## Table of density and mean nearest-neighbour distance for crystals of space group Imm2 that contain arsenic

The table below lists the density and mean nearest-neighbour distance I have calculated so far for 13 crystals of space group Imm2 that contain arsenic, using PET-MAD-S 1.6 in UPET 0.3.1. I list the mean atomic mass for reference. It comes from the chemical formula, not from the calculations.

| crystal | density (g/cm³) | mean nearest-neighbour distance (Å) | mean atomic mass (u) |
|---|---|---|---|
| Al3In2As3P2 | 4.1 | 2.46 | 59.73 |
| Al2InAs2P | 4.1 | 2.43 | 58.27 |
| Al5Sb3As2 | 4.0 | 2.54 | 65.00 |
| AlGa3InAs5 | 5.0 | 2.48 | 72.56 |
| Ga2SbAsP2 | 4.5 | 2.45 | 66.35 |
| Al3SbAsP | 3.5 | 2.47 | 51.43 |
| Al2GaSb2As | 4.5 | 2.54 | 73.69 |
| AlGaAsP3 | 3.3 | 2.39 | 44.09 |
| KLaAs | 4.5 | 3.11 | 84.31 |
| Ga3Sb2As | 5.5 | 2.53 | 87.94 |
| Ga2InAs3 | 5.4 | 2.48 | 79.84 |
| Ga5SbAs2P2 | 5.0 | 2.44 | 68.22 |
| AlGa2In2As5 | 5.1 | 2.50 | 77.07 |

As far as I can see, the mean atomic mass tends to follow the mean nearest-neighbour distance: where the mean nearest-neighbour distance is larger, the mean atomic mass is usually higher too. I note an exception in Al5Sb3As2 compared with Ga2InAs3: its mean nearest-neighbour distance is larger (2.54 Å versus 2.48 Å), while its mean atomic mass is lower (65.00 u versus 79.84 u). The mean nearest-neighbour distance ranges from 2.39 Å for AlGaAsP3 to 3.11 Å for KLaAs. Although Al3SbAsP (2.47 Å) and Ga2InAs3 (2.48 Å) are nearly equal in mean nearest-neighbour distance, they differ clearly in mean atomic mass, with 51.43 u and 79.84 u respectively.